Formation energy, mean nearest-neighbour distance and density of crystals of space group P-3m1

For 20 crystals of space group P-3m1, the formation energy, mean nearest-neighbour distance and density given here were calculated with r2SCAN, using the unnamed code. The mean atomic mass follows from the formula, so it is not a calculated result.

```json
[
  {"crystal": "HfTa5C6", "mean atomic mass (u)": 96.3, "formation energy (eV/atom)": -0.82, "mean nearest-neighbour distance (Å)": 2.237, "density (g/cm³)": 14.1},
  {"crystal": "VWC2", "mean atomic mass (u)": 64.7, "formation energy (eV/atom)": -0.15, "mean nearest-neighbour distance (Å)": 2.142, "density (g/cm³)": 10.8},
  {"crystal": "HfMo3N4", "mean atomic mass (u)": 65.3, "formation energy (eV/atom)": -0.70, "mean nearest-neighbour distance (Å)": 2.193, "density (g/cm³)": 10.4},
  {"crystal": "V2Au4O7", "mean atomic mass (u)": 77.1, "formation energy (eV/atom)": -0.90, "mean nearest-neighbour distance (Å)": 1.971, "density (g/cm³)": 9.4},
  {"crystal": "HfTi2N3", "mean atomic mass (u)": 52.7, "formation energy (eV/atom)": -1.90, "mean nearest-neighbour distance (Å)": 2.159, "density (g/cm³)": 8.5},
  {"crystal": "Cr6GeSn", "mean atomic mass (u)": 62.9, "formation energy (eV/atom)": 0.39, "mean nearest-neighbour distance (Å)": 2.461, "density (g/cm³)": 8.0},
  {"crystal": "Zr2Nb4C3", "mean atomic mass (u)": 65.6, "formation energy (eV/atom)": -0.62, "mean nearest-neighbour distance (Å)": 2.224, "density (g/cm³)": 7.3},
  {"crystal": "Sr3Ta2NbO9", "mean atomic mass (u)": 57.4, "formation energy (eV/atom)": -3.12, "mean nearest-neighbour distance (Å)": 2.169, "density (g/cm³)": 7.3},
  {"crystal": "AlNi2", "mean atomic mass (u)": 48.1, "formation energy (eV/atom)": -0.49, "mean nearest-neighbour distance (Å)": 2.403, "density (g/cm³)": 7.1},
  {"crystal": "Ti3Mo3C2O4", "mean atomic mass (u)": 43.3, "formation energy (eV/atom)": -1.10, "mean nearest-neighbour distance (Å)": 2.173, "density (g/cm³)": 7.0},
  {"crystal": "Zn2NiO3", "mean atomic mass (u)": 39.6, "formation energy (eV/atom)": -1.40, "mean nearest-neighbour distance (Å)": 2.113, "density (g/cm³)": 6.9},
  {"crystal": "NbV2C3", "mean atomic mass (u)": 38.5, "formation energy (eV/atom)": -0.58, "mean nearest-neighbour distance (Å)": 2.119, "density (g/cm³)": 6.6},
  {"crystal": "SrCu2Sb2", "mean atomic mass (u)": 91.6, "formation energy (eV/atom)": -0.37, "mean nearest-neighbour distance (Å)": 2.735, "density (g/cm³)": 6.2},
  {"crystal": "Ti2NbC3", "mean atomic mass (u)": 37.4, "formation energy (eV/atom)": -0.95, "mean nearest-neighbour distance (Å)": 2.185, "density (g/cm³)": 5.9},
  {"crystal": "WMo2Se9", "mean atomic mass (u)": 90.5, "formation energy (eV/atom)": 0.16, "mean nearest-neighbour distance (Å)": 2.444, "density (g/cm³)": 5.1},
  {"crystal": "NbAl5", "mean atomic mass (u)": 38.0, "formation energy (eV/atom)": -0.03, "mean nearest-neighbour distance (Å)": 2.803, "density (g/cm³)": 3.8},
  {"crystal": "KLaH2", "mean atomic mass (u)": 45.0, "formation energy (eV/atom)": -0.25, "mean nearest-neighbour distance (Å)": 2.659, "density (g/cm³)": 3.8},
  {"crystal": "Li13Sn5", "mean atomic mass (u)": 38.0, "formation energy (eV/atom)": -0.44, "mean nearest-neighbour distance (Å)": 2.799, "density (g/cm³)": 3.5},
  {"crystal": "Sr2MgS3", "mean atomic mass (u)": 49.3, "formation energy (eV/atom)": -2.15, "mean nearest-neighbour distance (Å)": 2.850, "density (g/cm³)": 3.4},
  {"crystal": "Ba2Sr7", "mean atomic mass (u)": 98.7, "formation energy (eV/atom)": 0.01, "mean nearest-neighbour distance (Å)": 4.183, "density (g/cm³)": 2.8}
]
```

Of all entries, V2Au4O7 has the smallest mean nearest-neighbour distance at 1.971 Å, and Ba2Sr7 the largest at 4.183 Å. Where the mean nearest-neighbour distance is larger, the density is mostly lower. Not every pair follows the pattern. For HfTa5C6 and Zn2NiO3, the mean nearest-neighbour distances are 2.237 Å and 2.113 Å, so HfTa5C6 has the larger mean nearest-neighbour distance, yet the densities are 14.1 g/cm³ and 6.9 g/cm³, and the density of HfTa5C6 is the higher one. With mean nearest-neighbour distances of 2.237 Å and 2.224 Å, HfTa5C6 and Zr2Nb4C3 are almost alike in this respect, yet their densities of 14.1 g/cm³ and 7.3 g/cm³ are clearly apart.